# Calculated band gaps of crystals with the cubic perovskite structure

For 7 crystals with the cubic perovskite structure I ran PBE+U calculations in ABINIT. The table shows the resulting band gaps. Before these calculations, the geometries had already been relaxed with PBE. The mean atomic mass column comes straight from the chemical formula, not from the calculations.

| crystal | band gap (eV) | mean atomic mass (u) |
|---|---|---|
| BaSnO3 | 0.34 | 61 |
| PbTiO3 | 2.03 | 61 |
| HfPbO3 | 2.38 | 87 |
| SrNbO3 | 0.00 | 46 |
| SrVO3 | 0.00 | 37 |
| BaTiO3 | 2.07 | 47 |
| SrMoO3 | 0.00 | 46 |

Crystals with a higher mean atomic mass mostly have a larger band gap as well, though not in every case. One case that doesn't fit is BaSnO3 compared with BaTiO3. The mean atomic mass of BaSnO3 is 61 u and that of BaTiO3 is 47 u, but the band gap of BaSnO3 (0.34 eV) is smaller than the 2.07 eV of BaTiO3. Taking only the 3 crystals that contain strontium, the average band gap is 0.00 eV. The remaining crystals average 1.70 eV.